Formation energy, mean nearest-neighbour distance and density across crystals that contain platinum

Listed are 10 crystals that contain platinum with their formation energy, mean nearest-neighbour distance and density, as calculated with r2SCAN in VASP. The mean atomic mass is derived from the formula rather than computed.

```json
[
  {"crystal": "TiPt8 (I4/mmm)", "mean atomic mass (u)": 179, "formation energy (eV/atom)": -0.4882, "mean nearest-neighbour distance (Å)": 2.729, "density (g/cm³)": 19.5},
  {"crystal": "MnCoPt6 (P4/mmm)", "mean atomic mass (u)": 161, "formation energy (eV/atom)": -0.3262, "mean nearest-neighbour distance (Å)": 2.740, "density (g/cm³)": 18.0},
  {"crystal": "Pt6Si2Ge (P-6)", "mean atomic mass (u)": 144, "formation energy (eV/atom)": -0.5614, "mean nearest-neighbour distance (Å)": 2.457, "density (g/cm³)": 16.1},
  {"crystal": "ZrNbPt2 (Amm2)", "mean atomic mass (u)": 144, "formation energy (eV/atom)": -0.8392, "mean nearest-neighbour distance (Å)": 2.737, "density (g/cm³)": 13.6},
  {"crystal": "V4Pd5Pt3 (C2)", "mean atomic mass (u)": 110, "formation energy (eV/atom)": -0.4248, "mean nearest-neighbour distance (Å)": 2.661, "density (g/cm³)": 12.8},
  {"crystal": "LaCu3Pt2 (P6/mmm)", "mean atomic mass (u)": 120, "formation energy (eV/atom)": -0.5781, "mean nearest-neighbour distance (Å)": 2.677, "density (g/cm³)": 11.8},
  {"crystal": "Co3PtSi2Sn2 (Pm)", "mean atomic mass (u)": 83, "formation energy (eV/atom)": -0.1138, "mean nearest-neighbour distance (Å)": 2.333, "density (g/cm³)": 9.2},
  {"crystal": "CaGaPt (Pnma)", "mean atomic mass (u)": 102, "formation energy (eV/atom)": -0.9902, "mean nearest-neighbour distance (Å)": 2.726, "density (g/cm³)": 8.5},
  {"crystal": "Co2NiPtSi8 (C2/m)", "mean atomic mass (u)": 50, "formation energy (eV/atom)": -0.4294, "mean nearest-neighbour distance (Å)": 2.301, "density (g/cm³)": 6.2},
  {"crystal": "HfTiPt2S8 (C2/m)", "mean atomic mass (u)": 73, "formation energy (eV/atom)": -0.9740, "mean nearest-neighbour distance (Å)": 2.425, "density (g/cm³)": 5.9}
]
```

The density and the mean atomic mass largely follow each other: a higher density usually comes with a higher mean atomic mass. V4Pd5Pt3 departs from this. Its density is higher than that of LaCu3Pt2 (12.8 g/cm³ against 11.8 g/cm³), yet its mean atomic mass is lower (110 u against 120 u). Density is mean atomic mass over volume per atom. The atoms of LaCu3Pt2 are heavier, but each occupies 16.85 Å³, against 14.27 Å³ in V4Pd5Pt3, so LaCu3Pt2 is less dense.

Calculations of this kind do not show whether all of these crystals can be made, and some exist only on paper.